For 6 crystals of space group R3m, the table gives the densities of states near the Fermi level. The calculations used revTPSS as implemented in VASP. The structures used here had been relaxed with r2SCAN. The column for mean atomic mass is derived from the formula alone.

| crystal | mean atomic mass (u) | DOS within 0.2 eV of the Fermi level (states/eV per atom) |
|---|---|---|
| Si7Pb3 | 81.8 | 0.09 |
| SrZrNi2Sb2 | 90.0 | 0.23 |
| BaZrNi2Sb2 | 98.2 | 0.36 |
| Cu3AsSe3S | 66.8 | 0.39 |
| Ni3Cu3Sn2 | 75.5 | 0.45 |
| CuSbS2 | 62.4 | 0.56 |

The density of states near the Fermi level is highest for CuSbS2 and lowest for Si7Pb3. In general, a higher density of states near the Fermi level goes with a lower mean atomic mass, with some exceptions.

BaZrNi2Sb2 and Si7Pb3 go against this tendency. The density of states near the Fermi level of BaZrNi2Sb2 is higher (0.36 states/eV per atom against 0.09 states/eV per atom), yet its mean atomic mass is higher (98.2 u against 81.8 u). The mean density of states near the Fermi level is 0.47 states/eV per atom over the 3 crystals that contain copper and 0.23 states/eV per atom over the remaining ones. Whether every crystal here can be made is not shown by calculations of this kind. Some of them exist only on paper.